This table gives the band gaps for 17 crystals of two elements. The values come from calculations with HSE06@PBE, done in GPAW. The crystal structures had been relaxed with r2SCAN before these calculations. The mean atomic mass in the table was not calculated. It is taken from the formula.

```
crystal           mean atomic mass (u)  band gap (eV)
LiC (Immm)                        9.48          4.676
SrH2 (Pnma)                      29.88          4.219
Si3Ge (R3m)                      39.22          1.077
BaH2 (fluorite)                  46.45          2.162
YCl3 (ReO3 type)                 48.81          5.582
SiGe (P6_3mc)                    50.36          0.928
Zn3P2 (Ia-3)                     51.62          1.028
SnS2 (Fd-3m)                     60.94          2.022
BiF3 (Fm-3m)                     66.49          6.088
BaCl2 (Pnma)                     69.41          6.359
CdS (P6_3mc)                     72.23          2.013
PbF2 (P4_12_12)                  81.73          5.454
Hf3N4 (I-43d)                    84.50          2.989
CsBr (rock salt)                106.41          5.436
Sr3Sb4 (Fdd2)                   107.13          0.724
CsI3 (Pnma)                     128.40          2.725
LaI3 (P6_3/m)                   129.90          4.192
```

Of all crystals in the table, BaCl2 has the largest band gap, at 6.359 eV. The smallest band gap belongs to Sr3Sb4, at 0.724 eV. For these crystals, the mean atomic mass and the band gap appear unrelated. CsBr and Sr3Sb4 have nearly the same mean atomic mass, 106.41 u and 107.13 u. Their band gap differs clearly, 5.436 eV against 0.724 eV.